Below are the lattice parameter b and lattice parameter c of 6 crystals of space group Pmmm, each calculated with r2SCAN+D3(BJ) using the unnamed plane-wave code.

| crystal | b (Å) | c (Å) |
|---|---|---|
| Ti3VSi4 | 4.150 | 7.52 |
| HfTi3Si4 | 4.269 | 7.60 |
| Ti3TaSi4 | 4.308 | 7.54 |
| Y3Sc4AlN8 | 6.512 | 9.20 |
| Y3Sc4GaN8 | 6.516 | 9.24 |
| Y3Sc4InN8 | 6.581 | 9.34 |

On the whole, the lattice parameter c follows the lattice parameter b: a larger lattice parameter b mostly comes with a larger lattice parameter c. Compare Ti3TaSi4 with HfTi3Si4: Ti3TaSi4 has the larger lattice parameter b (4.308 Å versus 4.269 Å), but a lattice parameter c (7.54 Å) that is smaller than that of HfTi3Si4 (7.60 Å).

I see a steady rise of the lattice parameter c in the series Y3Sc4AlN8 9.20 Å, Y3Sc4GaN8 9.24 Å, Y3Sc4InN8 9.34 Å, where one element moves down its group. The crystals that contain titanium, 3 in number, average 7.55 Å in lattice parameter c, while the rest average 9.26 Å.